This table gathers the maximum shift of a host atom, density of states near the Fermi level and outward shift of the neighbours of 16 tantalum vacancies, all computed at the PBEsol level with VASP.

| crystal | crystal structure | defect | max. shift of a host atom (Å) | DOS within 0.4 eV of the Fermi level (states/eV per atom) | mean outward shift of neighbours (Å) |
|---|---|---|---|---|---|
| TaC | rock salt | Ta vacancy, cell of 31 atoms | 0.06 | 0.31 | 0.014 |
| TaRuWMo | F-43m | Ta vacancy, cell of 31 atoms | 0.07 | 0.57 | -0.027 |
| TaNbC | P3m1 | Ta vacancy, cell of 26 atoms | 0.08 | 0.47 | 0.079 |
| TaWN2 | Imm2 | Ta vacancy, cell of 31 atoms | 0.09 | 0.23 | 0.049 |
| Ta3AlC2 | P6_3/mmc | Ta vacancy (3-fold site), cell of 47 atoms | 0.10 | 0.26 | -0.014 |
| TaWMo2C4 | P3m1 | Ta vacancy, cell of 31 atoms | 0.10 | 0.24 | 0.083 |
| TaCo3 | Cu3Au type | Ta vacancy, cell of 31 atoms | 0.10 | 1.08 | -0.102 |
| Ta2NbC3 | P-6m2 | Ta vacancy (site 1 of 3), cell of 35 atoms | 0.10 | 0.31 | 0.065 |
| TaNbW2 | Pmmm | Ta vacancy, cell of 31 atoms | 0.10 | 0.71 | -0.077 |
| TaNbC2 | R-3m | Ta vacancy, cell of 27 atoms | 0.11 | 0.29 | 0.044 |
| TaNb2N3 | P-6m2 | Ta vacancy, cell of 23 atoms | 0.11 | 0.28 | 0.084 |
| Ti2TaNbSi4 | Pmmm | Ta vacancy, cell of 31 atoms | 0.13 | 0.55 | -0.050 |
| Ta3Nb | Fm-3m | Ta vacancy (next to 8 Ta), cell of 31 atoms | 0.13 | 1.22 | -0.133 |
| TaNbN2 | P-3m1 | Ta vacancy, cell of 35 atoms | 0.15 | 0.34 | 0.084 |
| HfTaSi2 | R-3m | Ta vacancy, cell of 27 atoms | 0.29 | 0.51 | -0.288 |
| TaSiC2 | P3m1 | Ta vacancy, cell of 35 atoms | 0.43 | 0.26 | 0.133 |

Crystals with a higher density of states near the Fermi level tend, on the whole, to have a smaller outward shift of the neighbours. The trend fails for the Ta vacancy in TaNbN2 against the Ta vacancy in Ta3AlC2: the Ta vacancy in TaNbN2 leads in density of states near the Fermi level (0.34 states/eV per atom against 0.26 states/eV per atom), but its outward shift of the neighbours is larger (0.084 Å against -0.014 Å). One more counterexample is found in the Ta vacancy in TaNb2N3 and the Ta vacancy in TaWN2. Even though the Ta vacancy in TaNb2N3 has the higher density of states near the Fermi level of the two (0.28 states/eV per atom versus 0.23 states/eV per atom), the outward shift of the neighbours of the Ta vacancy in TaNb2N3 is larger, at 0.084 Å compared with 0.049 Å. For the 7 members of the table that contain carbon, the mean density of states near the Fermi level comes to 0.31 states/eV per atom. The other crystals reach a mean of 0.61 states/eV per atom.